I computed surface energy, electron affinity and band gap for 12 films that contain oxygen with PBE, using GPAW 26.7.0. The results are in the table.

| crystal | crystal structure | film | surface energy (J/m²) | electron affinity (eV) | band gap (eV) |
|---|---|---|---|---|---|
| SrO(001) | rock salt | 13.0 Å | 0.5 | 1.159 | 2.437 |
| Sr2HfO4(010) | Pbam | 15.5 Å | 1.1 | 1.438 | 2.865 |
| CaZrO3(100) | Pnma | 5.8 Å | 1.1 | 2.096 | 3.469 |
| MgO(0001) | P6_3/mmc | 8.5 Å | 0.8 | 2.225 | 3.327 |
| ZrHfO4(110) | I4_1/a | 7.2 Å | 0.9 | 2.333 | 3.601 |
| PbCO3(001) | Pnma | 12.8 Å | 0.2 | 2.675 | 3.252 |
| Ti2N2O(010) | Cmc2_1 | 6.1 Å | 1.3 | 2.739 | 2.069 |
| ScInO3(001) | C2/m | 13.3 Å | 0.7 | 3.822 | 2.575 |
| MgZn3O4(11-20) | P3m1 | 6.6 Å | 1.0 | 4.146 | 1.772 |
| In2Si2O7(110) | C2/m | 15.7 Å | 0.8 | 5.089 | 2.149 |
| SnCO4(100) | I-4 | 9.7 Å | −0.3 | 6.221 | 2.038 |
| VPO4(100) | I-4 | 7.9 Å | 0.6 | 6.287 | 0.466 |

Of all entries, ZrHfO4(110) has the largest band gap (3.601 eV) and VPO4(100) the smallest (0.466 eV). A larger electron affinity tends to go with a smaller band gap, though not in every case. Compare ZrHfO4(110) and SrO(001). The electron affinity of ZrHfO4(110) is larger (2.333 eV against 1.159 eV), but its band gap, 3.601 eV, is larger than that of SrO(001), 2.437 eV. I see one more departure in MgO(0001) and Sr2HfO4(010). Although MgO(0001) has the larger electron affinity at 2.225 eV (Sr2HfO4(010): 1.438 eV), the band gap of MgO(0001) is larger, at 3.327 eV compared with 2.865 eV for Sr2HfO4(010). SnCO4(100) and VPO4(100) have nearly the same electron affinity, 6.221 eV and 6.287 eV, but clearly different band gaps: 2.038 eV and 0.466 eV.